Summary of elastic constant C33 and elastic constant C13 in crystals of three elements

The table lists elastic constant C33 and elastic constant C13 for 16 crystals of three elements, calculated with MACE-MPA-0 in MACE 0.3.16.

| crystal | structure | C33 (GPa) | C13 (GPa) |
|---|---|---|---|
| Li2SnPb | P4/mmm | 36.4 | 25.46 |
| Ga2CdO4 | I-4 | 76.7 | 59.94 |
| ScNbSn4 | I422 | 82.4 | 37.72 |
| Sr5TeSe4 | I4/m | 87.1 | 14.38 |
| Zn2SeO | P-4m2 | 88.8 | 66.94 |
| SrNb3S6 | R3m | 162.8 | 33.88 |
| MnFe2Pd9 | P4/mmm | 214.8 | 131.18 |
| Ni3Cu3Sn2 | R3m | 239.6 | 80.82 |
| ZnAlPt6 | P4/mmm | 274.3 | 185.62 |
| ZrNbO4 | P-4m2 | 280.7 | 83.55 |
| Ti2NbRu3 | P4/mmm | 284.8 | 175.24 |
| FeNi2Rh | P3m1 | 310.5 | 109.77 |
| VAl3O6 | R3 | 354.3 | 125.17 |
| TiWN | P3m1 | 400.9 | 136.50 |
| NbVMo2 | P4/mmm | 415.6 | 145.05 |
| W2Mo3N5 | P-6m2 | 909.0 | 248.07 |

The elastic constant C33 spans from 36.4 GPa for Li2SnPb to 909.0 GPa for W2Mo3N5. A higher elastic constant C13 mostly goes with a higher elastic constant C33. One case against the tendency is ZnAlPt6 versus VAl3O6: elastic constant C13 185.62 GPa against 125.17 GPa, but elastic constant C33 274.3 GPa against 354.3 GPa, so the elastic constant C33 of ZnAlPt6 is lower. Likewise, MnFe2Pd9 has a higher elastic constant C13 than ZrNbO4 (131.18 GPa versus 83.55 GPa) but a lower elastic constant C33 (214.8 GPa versus 280.7 GPa).